### The longitudinal speed of sound, bulk modulus and Debye temperature of crystals of space group Pnnm

This table covers 9 crystals of space group Pnnm. The longitudinal speed of sound, bulk modulus and Debye temperature shown for each were computed with PET-OMAD-S, and the runs were done in UPET 0.3.1.

| crystal | longitudinal speed of sound (km/s) | bulk modulus (GPa) | elastic Debye temperature (K) |
|---|---|---|---|
| CaI2 | 2.573 | 17.6 | 129.4 |
| CdCl2 | 3.598 | 35.0 | 211.7 |
| SrCl2 | 3.941 | 29.3 | 196.2 |
| FeTe2 | 4.784 | 102.9 | 338.8 |
| OsAs2 | 5.216 | 160.6 | 398.1 |
| FeSe2 | 5.763 | 126.7 | 456.4 |
| CaF2 | 5.998 | 67.1 | 395.1 |
| FeS2 | 8.060 | 163.2 | 695.2 |
| FeP2 | 8.326 | 183.4 | 726.3 |

As a rule, the Debye temperature is higher where the bulk modulus is higher, with some exceptions. One exception is FeTe2, with a bulk modulus of 102.9 GPa and a Debye temperature of 338.8 K, compared with CaF2, with a bulk modulus of 67.1 GPa and a Debye temperature of 395.1 K. Its bulk modulus is higher, but its Debye temperature is lower. Along FeS2 695.2 K, FeSe2 456.4 K, FeTe2 338.8 K, where one element moves down its group and the rest stays the same, the Debye temperature goes down at every step.